**Basal-plane lattice thermal conductivity at 300 K and band gap of crystals of space group I4_1/a**

The table below lists the basal-plane lattice thermal conductivity at 300 K and band gap of 13 crystals of space group I4_1/a, all calculated with PBEsol in the unnamed code.

```json
[
  {"crystal": "ZrGeO4", "basal-plane lattice thermal conductivity at 300 K (W/(m K))": 12.68, "band gap (eV)": 3.9},
  {"crystal": "HfGeO4", "basal-plane lattice thermal conductivity at 300 K (W/(m K))": 12.17, "band gap (eV)": 4.2},
  {"crystal": "YVO4", "basal-plane lattice thermal conductivity at 300 K (W/(m K))": 6.95, "band gap (eV)": 2.8},
  {"crystal": "TiGeO4", "basal-plane lattice thermal conductivity at 300 K (W/(m K))": 5.95, "band gap (eV)": 2.7},
  {"crystal": "LuVO4", "basal-plane lattice thermal conductivity at 300 K (W/(m K))": 5.85, "band gap (eV)": 2.5},
  {"crystal": "ScVO4", "basal-plane lattice thermal conductivity at 300 K (W/(m K))": 5.34, "band gap (eV)": 2.4},
  {"crystal": "SrMoO4", "basal-plane lattice thermal conductivity at 300 K (W/(m K))": 3.13, "band gap (eV)": 3.7},
  {"crystal": "CaMoO4", "basal-plane lattice thermal conductivity at 300 K (W/(m K))": 2.81, "band gap (eV)": 3.4},
  {"crystal": "SrWO4", "basal-plane lattice thermal conductivity at 300 K (W/(m K))": 2.57, "band gap (eV)": 4.4},
  {"crystal": "BaMoO4", "basal-plane lattice thermal conductivity at 300 K (W/(m K))": 2.42, "band gap (eV)": 4.0},
  {"crystal": "CaWO4", "basal-plane lattice thermal conductivity at 300 K (W/(m K))": 2.37, "band gap (eV)": 4.1},
  {"crystal": "BaWO4", "basal-plane lattice thermal conductivity at 300 K (W/(m K))": 2.28, "band gap (eV)": 4.7},
  {"crystal": "MoPbO4", "basal-plane lattice thermal conductivity at 300 K (W/(m K))": 1.41, "band gap (eV)": 2.6}
]
```

Knowing the band gap of a crystal in this table tells you little about its basal-plane lattice thermal conductivity at 300 K.